Below are the band gap and effective hole mass of 10 crystals that contain antimony. The values come from PBEsol calculations done in SIESTA, not from measurement. All structures were first relaxed with PBE and then used as they were.

```
crystal          structure  band gap (eV)  hole mass (mₑ)
TaSbO4                Cmmm           0.94             1.5
Al2Ga3SbAs4           Imm2           0.40             0.1
Al6Sb2As3P              Cm           1.10             0.2
Y3Al3Sb2N8              Pm           0.52             1.1
Cs2LiSbBr6            Amm2           0.42             1.5
NaTa2Ag3Sb2O12          R3           1.60             2.4
Na4Au2SbAs            Amm2           0.30             0.3
Cs4Sb3As3               Cm           0.40             0.5
AlGaSbP         I2_12_12_1           0.40             0.1
Na3Ta2AgSb2O12          R3           1.84             2.2
```

Splitting the table helps here: 3 crystals contain oxygen, with a mean effective hole mass of 2.0 mₑ, while the other crystals average 0.5 mₑ. In most cases, the crystal with the larger band gap also has the larger effective hole mass. An example that does not fit is Al6Sb2As3P, whose band gap (1.10 eV) is larger than that of Cs2LiSbBr6 (0.42 eV), although its effective hole mass (0.2 mₑ) is smaller than that of Cs2LiSbBr6 (1.5 mₑ).

A band gap from PBEsol is usually smaller than the measured one.